The table lists band gaps for 10 crystals of four elements, calculated at the LDA level with Quantum ESPRESSO 7.5. Before these calculations, each structure was relaxed with r2SCAN. The mean atomic mass is not a calculated result but follows from the formula.

```
crystal      structure  band gap (eV)  mean atomic mass (u)
V2W2Si5Ge3          Pm           0.00                 68.99
CdPbTeSe           R3m           0.00                131.55
CdPtTeSe        P4/mmm           0.00                128.52
ZrTa3Al2C2        P3m1           0.00                 89.01
NbMoSiC           P3m1           0.00                 57.24
GaIn3Te2Se2         C2           0.22                103.42
GeSnTeSe           R3m           0.35                 99.48
Y3Sc2InN6         P2/m           0.47                 46.29
ZrHfTiO6          P3m1           1.82                 45.95
K2PO3F            Pnma           4.42                 25.17
```

A larger band gap tends to go with a lower mean atomic mass. GaIn3Te2Se2 and V2W2Si5Ge3 run against this trend. The band gap of GaIn3Te2Se2 is larger (0.22 eV against 0.00 eV), but its mean atomic mass is higher (103.42 u against 68.99 u). LDA usually gives band gaps smaller than measured.